**Crystals of space group Pnma: volume per atom and formation energy**

Given: the volume per atom and formation energy of 15 crystals of space group Pnma, as calculated with PBE in VASP 6.6.1.

\begin{tabular}{lrr}
\hline
crystal & volume per atom (Å³) & formation energy (eV/atom) \\
\hline
NaTaO3 & 12.13 & -2.67 \\
TaFeP & 12.69 & -0.85 \\
NbFeP & 12.86 & -0.89 \\
HoGaCo5 & 13.43 & -0.21 \\
LuMn5Sn & 15.07 & -0.03 \\
MoGe2 & 16.04 & -0.16 \\
HfPtSi & 16.23 & -1.10 \\
NdCo2Ge & 16.79 & -0.30 \\
TbNiGe & 17.92 & -0.79 \\
SmAlCo & 18.58 & -0.39 \\
HoIn4CoRh & 20.64 & -0.27 \\
CaNiHg & 20.98 & -0.25 \\
NdCrSe3 & 21.99 & -1.50 \\
BaNiBi & 26.86 & -0.37 \\
Ca2DyCoSb3 & 27.58 & -0.71 \\
\hline
\end{tabular}

Of these, LuMn5Sn has the highest formation energy (−0.03 eV/atom) and NaTaO3 the lowest formation energy (−2.67 eV/atom). Sorting by volume per atom does not sort the crystals by formation energy in any clear way.